## A table of volume per atom and maximum atomic spin moment for crystals that contain ruthenium

The table below collects the volume per atom and maximum atomic spin moment for 19 crystals that contain ruthenium, computed with PBE in VASP. Unlike the other columns, the mean atomic mass follows from the formula alone.

| crystal | structure | volume per atom (Å³) | max. spin moment of an atom (μB) | mean atomic mass (u) |
|---|---|---|---|---|
| Sr2TiRuO6 | P4/mbm | 12.29 | 1.23 | 42.02 |
| EuGaRu2As | I4mm | 18.81 | 6.47 | 99.75 |
| Fe4RuSiB2 | I4/mcm | 10.21 | 1.85 | 46.77 |
| Ru3O4 | Fd-3m | 11.59 | 0.59 | 52.46 |
| Ga3Ru5 | Cmmm | 14.06 | 1.39 | 89.31 |
| Zr2Cr3Ru | P6_3/mmc | 15.46 | 0.00 | 73.25 |
| Ti3Ni2RuAs3 | Amm2 | 14.36 | 0.00 | 65.20 |
| Ta2IrRuO8 | Cmmm | 11.53 | 0.60 | 65.27 |
| La5V2Ru3 | I2_13 | 24.97 | 1.65 | 109.96 |
| LaGa6Co2Ru | Cmcm | 17.91 | 0.54 | 77.62 |
| FeRuBi2O6 | Cm | 13.55 | 3.74 | 67.09 |
| Sc3CoRu2Ge3 | Amm2 | 16.09 | 0.00 | 68.20 |
| V2RuB2 | P4/mnc | 10.14 | 0.00 | 44.91 |
| Ni3Ru2Sn2 | Pnma | 15.26 | 0.00 | 87.95 |
| Mn4Co9Ru2Si5 | R-3m | 11.48 | 3.03 | 54.64 |
| Ta6Ga16Co6Ru | Fm-3m | 14.41 | 0.00 | 91.58 |
| HfMn2Ru9 | R3m | 14.03 | 2.32 | 99.83 |
| Fe4Ru8B | Fd-3m | 12.76 | 0.08 | 80.21 |
| RuRe | CsCl type | 14.68 | 0.32 | 143.64 |

As for maximum atomic spin moment and volume per atom, I can't see a clear link between them in these numbers.